All values below are calculated results, not measurements: elastic constant C11, elastic constant C12, density and elastic constant C13 of 10 crystals that contain chlorine, obtained with PET-OMAD-S using UPET.

```
crystal    structure  C11 (GPa)  C12 (GPa)  density (g/cm³)  C13 (GPa)
ScH2Cl        P6/mmm        144       52.0            2.620      −3.34
Li4BN2Cl      P4/mmm         73       34.7            1.263      −0.10
K4PCl           R-3m         21        7.8            1.647       7.20
CsGeCl3          R3m         21        5.3            3.475       7.27
Ca6BiPCl6     P4/mmm         90       11.6            2.974      11.91
Ba2AsCl         R-3m         52       18.2            4.511      17.28
CsLaAsCl         R3m         54       19.4            4.625      17.44
Na2HgCl3       P-3m1         43       18.8            4.134      24.68
NaAgCl2       P4/mmm         59       38.1            4.020      27.96
Au4NCl         I-4m2        107      132.2           13.097      90.64
```

As a rule, elastic constant C13 and density go up together here: a higher elastic constant C13 mostly comes with a higher density. NaAgCl2 goes against this: its elastic constant C13 is higher than that of Ba2AsCl (27.96 GPa against 17.28 GPa), yet its density is lower (4.020 g/cm³ against 4.511 g/cm³). The highest density in the table belongs to Au4NCl (13.097 g/cm³), the lowest to Li4BN2Cl (1.263 g/cm³).